Band gap and shear modulus for a set of crystals of space group Imm2 that contain arsenic

All entries are calculated values: the band gap and shear modulus of 12 crystals of space group Imm2 that contain arsenic, computed with PBE using the unnamed code. With PBE, calculated band gaps are usually smaller than the measured values.

```
crystal       band gap (eV)  shear modulus (GPa)
Al5AsP4               1.460                45.49
CsKBa4As2Br4          1.107                 9.64
Al2InAs3              0.884                34.48
AlGa2As3              0.685                40.47
AlIn2As2P             0.354                30.96
Cs3Rb2Ca2As3          0.180                10.02
GaIn2SbAs2            0.000                26.56
Al2GaAsN2             0.000                66.83
GaIn2As2P             0.000                31.16
GaIn2As2N             0.000                31.37
Nb2AsP                0.000               100.33
In5Sb4As              0.000                20.12
```

Nb2AsP and CsKBa4As2Br4 mark the two ends of the shear modulus range, at 100.33 GPa and 9.64 GPa respectively. No clear relation between band gap and shear modulus is apparent in this table. The 4 crystals that contain phosphorus have a mean shear modulus of 51.98 GPa, compared with 29.94 GPa for the others.